# Calculation of band gap and density for crystals that contain sulfur

This table contains 10 crystals that contain sulfur. Their band gap and density were computed in VASP 6.6.1 with PBE.

<table>
<tr><th>crystal</th><th>structure</th><th>band gap (eV)</th><th>density (g/cm³)</th></tr>
<tr><td>Ba3SiS</td><td>Pm-3m</td><td>0.00</td><td>3.7</td></tr>
<tr><td>GdSeS</td><td>P4/nmm</td><td>0.00</td><td>6.8</td></tr>
<tr><td>La3SeS2</td><td>Immm</td><td>0.00</td><td>5.9</td></tr>
<tr><td>CdCuSeSO8</td><td>Cm</td><td>0.00</td><td>4.3</td></tr>
<tr><td>SrCoSO2</td><td>P4/mmm</td><td>0.00</td><td>4.8</td></tr>
<tr><td>MgAlIn3CdS8</td><td>R3m</td><td>1.58</td><td>4.0</td></tr>
<tr><td>Mn2SeS</td><td>R-3m</td><td>0.56</td><td>5.1</td></tr>
<tr><td>BaSnSO6</td><td>F-43m</td><td>0.00</td><td>5.6</td></tr>
<tr><td>Mg2Zn5CdS8</td><td>R3m</td><td>1.71</td><td>3.6</td></tr>
<tr><td>LiYSO</td><td>P3m1</td><td>2.23</td><td>3.3</td></tr>
</table>

- Crystals with a higher density tend to have a smaller band gap.
- Against the trend, a higher density is found for Mn2SeS than for Ba3SiS (5.1 g/cm³ and 3.7 g/cm³), whereas the band gap of Mn2SeS is larger: 0.56 eV, compared with 0.00 eV.
- The lowest density was calculated for LiYSO and the highest for GdSeS, with values of 3.3 g/cm³ and 6.8 g/cm³ respectively.
- A mean density of 5.5 g/cm³ is found for the 4 crystals that contain selenium, compared with 4.2 g/cm³ for the rest.